## Calculated defect formation energy and gap between filled and empty levels for point defects in crystals that contain oxygen

The defect formation energy and gap between filled and empty levels given below for 16 point defects in crystals that contain oxygen come from calculations with PBEsol in GPAW 26.7.0.

| crystal | crystal structure | defect | defect formation energy (eV) | gap between filled and empty levels (eV) |
|---|---|---|---|---|
| Sr2HfTiO6 | I4/m | Hf vacancy, cell of 39 atoms | 16.23 | 0.00 |
| YTaO4 | P2/c | Y vacancy, cell of 23 atoms | 13.85 | 0.00 |
| Mg2Zn2CdO5 | Cm | Mg vacancy (site 2 of 2), cell of 29 atoms | 8.29 | 0.00 |
| Ta2CoO6 | P4_2/mnm | Co-on-Ta antisite, cell of 36 atoms | 7.11 | 0.00 |
| Nb2O5 | – | O vacancy (site 1 of 5), sheet, cell of 27 atoms | 5.78 | 0.28 |
| ZrTiPb2O6 | Amm2 | O vacancy (next to 2 Zr), cell of 29 atoms | 5.08 | 0.53 |
| MgZnCdO3 | P3m1 | Zn vacancy, cell of 23 atoms | 5.05 | 0.00 |
| Mg3Zn2CdO6 | Cm | O vacancy (site 6 of 6), cell of 23 atoms | 3.58 | 1.66 |
| BiAsO4 | I4_1/a | O vacancy, cell of 23 atoms | 1.93 | 2.66 |
| ZrMnO3 | R3c | He interstitial, cell of 41 atoms | 1.06 | 1.54 |
| Na2NbBiO6 | R3 | O vacancy (site 1 of 2), cell of 29 atoms | 0.95 | 0.96 |
| GeO2 | P3_221 | O vacancy, cell of 26 atoms | 0.62 | 3.26 |
| CdO | wurtzite | O vacancy, cell of 35 atoms | 0.49 | 0.94 |
| La2LuYO6 | P3m1 | Lu-on-La antisite (site 1 of 2), cell of 30 atoms | −0.24 | 3.71 |
| MgZnGe2O6 | R3 | Mg-on-Zn antisite, cell of 40 atoms | −2.82 | 3.16 |
| Ca3SiO | Imma | O interstitial, cell of 31 atoms | −3.90 | 0.25 |

At one end of the range sits the Hf vacancy in Sr2HfTiO6, whose defect formation energy is 16.23 eV, and at the other end sits the O interstitial in Ca3SiO, with −3.90 eV. The gap between filled and empty levels and the defect formation energy broadly move in opposite directions: a larger gap between filled and empty levels usually comes with a lower defect formation energy. The O vacancy in BiAsO4 and the O interstitial in Ca3SiO go against this tendency: with a gap between filled and empty levels of 2.66 eV, the O vacancy in BiAsO4 exceeds the O interstitial in Ca3SiO (0.25 eV) in this respect, yet its defect formation energy, 1.93 eV, is higher than that of the O interstitial in Ca3SiO, −3.90 eV.